I ran SCAN calculations in VASP 6.6.1 for 10 crystals that contain indium, and the table collects the resulting band gaps. Before these calculations, the structures had been relaxed with a different method, r2SCAN. The mean atomic mass is listed for reference. It is fixed by the formula rather than computed.

```
crystal            mean atomic mass (u)  band gap (eV)
GaInSb2 (R3m)                    107.02            0.0
InAgPt6 (P4/mmm)                 174.15            0.0
Li3In2 (R-3m)                     50.09            0.0
Zn3InAs2P (P-6m2)                 70.25            0.0
InCuAu2Bi (P3m1)                 156.26            0.0
AlIn7N8 (P-42m)                   58.92            0.2
In2TeO (Ima2)                     93.31            0.9
InAgW2O8 (P2/c)                   59.86            2.2
Al3InN4 (Amm2)                    31.47            2.4
Al5InN6 (C2/m)                    27.81            4.1
```

If you take only the 3 crystals that contain aluminium, their mean band gap is 2.2 eV. For the others it is 0.4 eV. In most cases, a crystal whose band gap is larger has a mean atomic mass that is lower. In2TeO and Li3In2 are a case where the trend breaks. Although In2TeO has the larger band gap, at 0.9 eV versus 0.0 eV, its mean atomic mass is higher, at 93.31 u versus 50.09 u.

Some of these crystals exist only on paper, and calculations like these do not show whether all of them can be made.